# Crystals of two elements: calculated volume per atom and band gap

We calculated the volume per atom and band gap of 10 crystals of two elements with r2SCAN+rVV10, using the unnamed plane-wave code, and collect the results in the table below. The column for the mean atomic mass contains values derived from the chemical formulae, not from the calculations.

```
crystal,volume per atom (Å³),mean atomic mass (u),band gap (eV)
Li2S (antifluorite),15.21,15.3,3.80
NaI (zinc blende),43.30,74.9,4.35
Ta2Si (I4/mcm),15.91,130.0,0.00
KBr (rock salt),35.04,59.5,5.05
ZrCl4 (P2/c),27.20,46.6,3.92
HF (rock salt),5.09,10.0,3.74
TiAl3 (I4/mmm),15.57,32.2,0.00
AlN (zinc blende),10.39,20.5,3.89
NaH (P6_3mc),17.31,12.0,4.14
NbH2 (CdI2 type),11.31,31.6,0.00
```

The mean atomic mass and the volume per atom are positively correlated: where the mean atomic mass is higher, the volume per atom is usually larger too. For NbH2 and NaH the trend is reversed: NbH2 has the higher mean atomic mass of the two (31.6 u against 12.0 u), while its volume per atom is smaller (11.31 Å³ against 17.31 Å³). The largest volume per atom in the table belongs to NaI (43.30 Å³) and the smallest volume per atom to HF (5.09 Å³). Separating the 3 crystals that contain hydrogen from the rest gives mean values of the volume per atom of 11.24 Å³ and 23.23 Å³, respectively.